Crystals that contain manganese: calculated minimum optical phonon frequency and degree of spin polarisation near the Fermi level

Below are minimum optical phonon frequency and degree of spin polarisation near the Fermi level for 17 crystals that contain manganese. All numbers come from r2SCAN calculations run in VASP 6.6.1.

| crystal | min. optical phonon at Γ (cm⁻¹) | degree of spin polarisation (%) |
|---|---|---|
| MnPtSi (half-Heusler) | 233.60 | 3.2 |
| MnInNi2 (Heusler) | 161.86 | 51.1 |
| MnAlCu2 (Heusler) | 152.74 | 10.4 |
| MnNi (P4/mmm) | 255.98 | 36.9 |
| MnAlCo2 (Heusler) | 246.24 | 30.8 |
| MnAlRu2 (Heusler) | 229.45 | 61.0 |
| MnO (wurtzite) | 88.14 | 100.0 |
| MnPdSb (half-Heusler) | 159.98 | 35.5 |
| MnNi2Hg (Heusler) | 163.77 | 8.4 |
| MnAlNi2 (Heusler) | 192.73 | 48.7 |
| MnGa (P4/mmm) | 182.76 | 22.7 |
| MnAlFe2 (Heusler) | 153.74 | 49.0 |
| MnGaPt (half-Heusler) | 157.48 | 40.4 |
| MnPtSn (half-Heusler) | 158.07 | 22.8 |
| MnNi2Sb (Heusler) | 118.91 | 14.4 |
| MnPt2Sb (Heusler) | 59.36 | 6.1 |
| MnHgSi (half-Heusler) | 161.05 | 5.7 |

The minimum optical phonon frequency ranges from 59.36 cm⁻¹ for MnPt2Sb to 255.98 cm⁻¹ for MnNi. Plotted against each other, minimum optical phonon frequency and degree of spin polarisation near the Fermi level show no clear pattern for these crystals. The minimum optical phonon frequency hardly separates MnInNi2 (161.86 cm⁻¹) from MnNi2Hg (163.77 cm⁻¹), yet the degree of spin polarisation near the Fermi level does: 51.1 % against 8.4 %. The 3 crystals that contain antimony have a mean minimum optical phonon frequency of 112.75 cm⁻¹. The others average 181.26 cm⁻¹.